# Values of density and volume per atom in crystals of three elements

What follows is a table of density and volume per atom for 12 crystals of three elements, computed with PBE in the unnamed code. Only the mean atomic mass is not a calculated value here. It is taken from the formula of each crystal.

| crystal | density (g/cm³) | volume per atom (Å³) | mean atomic mass (u) |
|---|---|---|---|
| Ba5HfO2 (P4mm) | 5.4 | 34.4 | 112 |
| Cd4Se3S (P-43m) | 5.2 | 28.8 | 90 |
| TlBiS2 (R-3m) | 7.1 | 27.9 | 119 |
| Sc3ZrF2 (Pmmm) | 3.4 | 21.5 | 44 |
| SnBiF3 (cubic perovskite) | 6.3 | 20.4 | 77 |
| HfGa2As2 (P6mm) | 7.7 | 20.2 | 94 |
| Ta3NbAl16 (P1) | 5.4 | 16.4 | 53 |
| CrCdB3 (cubic perovskite) | 4.1 | 16.1 | 39 |
| Al3InN4 (P-4m2) | 4.4 | 11.8 | 31 |
| Mg5ZnO6 (P-3m1) | 4.0 | 9.7 | 24 |
| Al3GaO6 (R3) | 4.5 | 9.1 | 25 |
| ScAl5N6 (Pmmm) | 4.1 | 9.0 | 22 |

There is a tendency for a higher density to go with a higher mean atomic mass. It is a tendency, not a strict rule. The tendency does not hold for Al3GaO6 and Sc3ZrF2. Although Al3GaO6 has a higher density (4.5 g/cm³ against 3.4 g/cm³), its mean atomic mass (25 u) is lower than that of Sc3ZrF2 (44 u). You might expect the crystal with heavier atoms to be denser, but Sc3ZrF2 is the less dense one. Its atoms occupy 21.5 Å³ each, compared with 9.1 Å³ in Al3GaO6. As density is mean atomic mass divided by volume per atom, the larger volume is what tips the balance. The density ranges from 3.4 g/cm³ for Sc3ZrF2 up to 7.7 g/cm³ for HfGa2As2.